### Calculated densities for crystals that contain lithium

The table below gives the densities of 16 crystals that contain lithium, calculated with PBE in VASP 6.6.1. Of the quantities tabulated, only the mean atomic mass is obtained from the formula rather than calculated.

| crystal | density (g/cm³) | mean atomic mass (u) |
|---|---|---|
| LiAgSnAs2 (P-4m2) | 5.365 | 76.7 |
| LiPSe2 (P4/mmm) | 4.450 | 49.0 |
| LiMnO2 (Pmmn) | 4.142 | 23.5 |
| LiScC2 (P4/nmm) | 2.898 | 19.0 |
| Li2In3Sn2Pb (Pmmm) | 6.627 | 100.4 |
| BaCaLi2Zn2 (Amm2) | 3.512 | 53.7 |
| LiAlPb2O6 (P4/mmm) | 6.210 | 54.4 |
| Li4Al2CdPd (R3m) | 3.991 | 37.6 |
| LiNiP3O9 (R3) | 2.438 | 21.6 |
| Li6AlSn5 (P3m1) | 4.475 | 55.2 |
| Li2AlTl (Heusler) | 5.581 | 61.3 |
| NaLi2CuMoSe4 (P-42m) | 3.678 | 56.9 |
| LiAu3 (I4/mmm) | 14.737 | 149.5 |
| Li2ScTaRh4 (R-3m) | 9.236 | 81.4 |
| LiYSeO (P3m1) | 4.131 | 47.7 |
| Li2Bi (cubic Laves) | 5.795 | 74.3 |

The mean atomic mass and the density broadly rise together: entries whose mean atomic mass is higher mostly have a density that is higher too. BaCaLi2Zn2 and LiMnO2 illustrate an exception: the mean atomic mass of BaCaLi2Zn2 (53.7 u) is higher than that of LiMnO2 (23.5 u), but the density of BaCaLi2Zn2 (3.512 g/cm³) is lower than that of LiMnO2 (4.142 g/cm³). Despite its heavier atoms, BaCaLi2Zn2 is less dense than LiMnO2, since its volume per atom of 25.378 Å³ exceeds the 9.409 Å³ of LiMnO2 by enough to outweigh the difference in mass. Likewise, NaLi2CuMoSe4 has a higher mean atomic mass than LiPSe2 (56.9 u and 49.0 u respectively), whereas its density, at 3.678 g/cm³, is lower than that of LiPSe2, at 4.450 g/cm³. NaLi2CuMoSe4 has heavier atoms than LiPSe2, yet each occupies 25.696 Å³ on average against 18.271 Å³. This larger volume per atom accounts for its lower density. At 14.737 g/cm³, the density of LiAu3 exceeds that of every other entry, and at 2.438 g/cm³, the density of LiNiP3O9 is below all the rest.

PBE usually gives volumes slightly larger than measured, and so densities slightly too low. Some of the crystals considered exist only on paper, and calculations of this type give no indication of whether all of them can be made.